# Calculated band gaps for crystals that contain oxygen

This table lists the band gaps of 15 crystals that contain oxygen. The values were calculated with RPBE in Quantum ESPRESSO. The atomic positions and cells were relaxed with PBE beforehand. The mean atomic mass follows from the formula alone. No calculation was needed for it.

| crystal | structure | mean atomic mass (u) | band gap (eV) |
|---|---|---|---|
| Ba2CaHf3O9 | P4/mmm | 66 | 3.8 |
| Hf3NbO8 | P4/mmm | 63 | 0.0 |
| LuGaO3 | C2/m | 59 | 3.1 |
| KTaO3 | cubic perovskite | 54 | 2.2 |
| NaRu2BiO6 | P4mm | 53 | 0.0 |
| LaLuTi2O6 | P4/mmm | 51 | 0.0 |
| Zr3HfO8 | Pmm2 | 48 | 4.2 |
| Zr2N2O | I4/mmm | 45 | 1.6 |
| ZnO | wurtzite | 41 | 0.9 |
| MgZnTe2O8 | P2 | 39 | 1.3 |
| LaYAl2O6 | I-42m | 38 | 3.8 |
| ScNbO4 | P-4m2 | 34 | 2.0 |
| TiVO3 | R-3 | 29 | 0.0 |
| Si3SnO8 | P3m1 | 28 | 3.1 |
| Li2ZrO3 | C2/c | 26 | 4.0 |

The 3 crystals that contain zirconium have a mean band gap of 3.3 eV. The other crystals have a mean band gap of 1.7 eV. There is no obvious pattern linking the band gap to the mean atomic mass in these data.